Table 1 gives calculated values of outward shift of the neighbours and defect formation energy for 10 point defects in crystals that contain bismuth. The calculations used PBE and were run in VASP 6.6.1.

| crystal | crystal structure | defect | mean outward shift of neighbours (Å) | defect formation energy (eV) |
|---|---|---|---|---|
| Li2NbBiO6 | R3 | Bi-on-Nb antisite, cell of 40 atoms | 0.125 | 6.574 |
| LiTi2BiO6 | Pmm2 | O vacancy (next to 2 Li and 2 Ti), cell of 29 atoms | 0.106 | 6.012 |
| AlFeBi2O6 | R3 | Bi vacancy (site 1 of 2), cell of 29 atoms | 0.145 | 4.156 |
| YPtBi | half-Heusler | Bi vacancy, cell of 23 atoms | 0.092 | 3.008 |
| ScFe2BiO6 | R3 | Bi vacancy, cell of 39 atoms | 0.074 | 2.719 |
| Ga2InBi3 | P3m1 | Bi vacancy (next to 4 Ga), cell of 23 atoms | −0.075 | 1.772 |
| Au2Bi | cubic Laves | Au-on-Bi antisite, cell of 24 atoms | −0.054 | 0.963 |
| Sr4Bi3 | I-43d | Bi vacancy, cell of 27 atoms | 0.217 | 0.648 |
| Bi13O20 | I23 | O vacancy (3-fold site), cell of 32 atoms | 0.242 | 0.461 |
| TlBi2 | P6/mmm | Bi vacancy, cell of 35 atoms | −0.029 | 0.373 |

At 6.574 eV, the defect formation energy of the Bi-on-Nb antisite in Li2NbBiO6 is the highest in the set. At 0.373 eV, that of the Bi vacancy in TlBi2 is the lowest. Within this table, the defect formation energy and the outward shift of the neighbours show no evident correlation. Crystals that contain oxygen number 5 in this table. Their mean defect formation energy is 3.984 eV, compared with 1.353 eV for the others.

The defect energies assume exchange of atoms with the pure elements. The defects themselves are neutral.